### Results for crystals that contain carbon: volume per atom, bulk modulus and longitudinal speed of sound

Below are calculated values of volume per atom, bulk modulus and longitudinal speed of sound for 15 crystals that contain carbon. All calculations used MACE-MPA-0 in MACE.

```
crystal,structure,volume per atom (Å³),bulk modulus (GPa),longitudinal speed of sound (km/s)
HfTiWC,P-6m2,15.005,180.61,4.7
HfTaC2,P-6m2,13.684,255.24,5.6
HfVWC2,R3m,12.036,260.15,5.7
Ta3NbC2,P2_1/m,13.887,283.30,5.8
Ta2Nb4C3,Cm,13.969,249.64,6.1
Hf5C2N3,C2/m,11.904,289.00,6.3
Ta2NbV2CrC4,Pm,11.351,271.43,6.7
Zr2Hf4C3N3,Cm,12.221,269.11,6.8
Cr8CN3,C222,9.579,217.29,7.0
Ta2VC3,P-3m1,10.503,328.30,7.1
Ti5GeSnC5,Cm,11.825,177.73,7.1
Si8Ge3C5,I-4m2,13.927,132.98,7.4
TiTaNb2C4,P4/mmm,11.046,326.30,8.3
Si3SnC4,P-43m,11.766,175.50,8.6
GeC3,P-4m2,8.743,207.11,9.0
```

Of all entries, HfTiWC has the largest volume per atom (15.005 Å³). The smallest belongs to GeC3 (8.743 Å³). Crystals with a larger volume per atom mostly have a lower longitudinal speed of sound.

The tendency does not hold for Si8Ge3C5 and Hf5C2N3. Although Si8Ge3C5 has the larger volume per atom, 13.927 Å³ against 11.904 Å³, its longitudinal speed of sound of 7.4 km/s is higher than the 6.3 km/s of Hf5C2N3. The volume per atom of Hf5C2N3, 11.904 Å³, is close to that of Si3SnC4, 11.766 Å³. Their longitudinal speeds of sound differ clearly: 6.3 km/s against 8.6 km/s.